Table of lattice parameter a and lattice parameter b for crystals of space group P2_1 that contain germanium

I ran SevenNet-l3i5 calculations in SevenNet for 10 crystals of space group P2_1 that contain germanium. The table gives their lattice parameter a and lattice parameter b. The mean atomic mass was not calculated. It is read off from the formula of each crystal.

```
crystal,a (Å),mean atomic mass (u),b (Å)
Si3Ge3Sn2,6.804,67,7.21
Ge5Pb,6.300,95,5.92
NiPdPt2Ge4,5.665,106,6.10
SiGeO4,5.088,27,5.11
PdRuSiGe,4.818,77,4.77
Ru2SiGe,4.811,76,4.83
FeCoGe2,4.691,65,4.62
MnFeGe2,4.674,64,4.73
Mn2SiGe,4.626,53,4.63
Ni2SiGe,4.585,55,4.62
```

Crystals with a larger lattice parameter a mostly have a larger lattice parameter b as well. It is a tendency, not a strict rule. Against this, FeCoGe2 has a larger lattice parameter a than Mn2SiGe (4.691 Å against 4.626 Å). Its lattice parameter b, 4.62 Å, is smaller than that of Mn2SiGe, 4.63 Å.